Substitution energy, change in volume per atom and distance to the site's neighbours of point defects in crystals that contain zinc

We calculated the substitution energy, change in volume per atom and distance to the site's neighbours of 11 point defects in crystals that contain zinc with PBEsol, running the calculations in the unnamed code. The table gathers the results.

| crystal | crystal structure | defect | substitution energy (eV) | change in volume (%) | mean distance to neighbours (Å) |
|---|---|---|---|---|---|
| Mg2Zn3CdO6 | Cm | Y-doped, cell of 36 atoms | -1.2 | 3.01 | 2.13 |
| Zn2CdO3 | Imm2 | In-doped, cell of 30 atoms | 0.1 | 2.49 | 2.08 |
| BaZn2P2 | I4/mmm | As-doped, cell of 25 atoms | 0.1 | 0.87 | 2.54 |
| MgZn3TeS3 | P3m1 | P-doped, cell of 32 atoms | 0.4 | -2.79 | 2.29 |
| MgZn5Cd2O8 | P3m1 | Fe-doped, cell of 48 atoms | 0.6 | -0.17 | 1.91 |
| Mg3Zn2O5 | R-3m | Ga-doped, cell of 40 atoms | 0.9 | 1.28 | 2.07 |
| ZnSnP2 | I-42d | Pt-doped, cell of 40 atoms | 0.9 | -1.63 | 2.31 |
| Zn2Cd2HgS5 | R3m | Ag-doped, cell of 40 atoms | 2.1 | 0.47 | 2.49 |
| Mg2Zn3S5 | R3m | In-doped, cell of 40 atoms | 2.9 | 1.37 | 2.57 |
| Zn3CdSe4 | P-43m | Sb-doped, cell of 32 atoms | 3.1 | 2.61 | 2.78 |
| ZnS | wurtzite | C-doped, cell of 48 atoms | 6.2 | -1.42 | 2.09 |

The substitution energy and the change in volume per atom do not follow each other in any clear way across these crystals. For change in volume per atom, the table runs from -2.79 % for P-doped MgZn3TeS3 up to 3.01 % for Y-doped Mg2Zn3CdO6. Averaged over the 5 crystals that contain cadmium, the change in volume per atom is 1.68 %, compared with -0.39 % for the remaining crystals. The defect energies are for neutral defects, with atoms exchanged with the pure elements.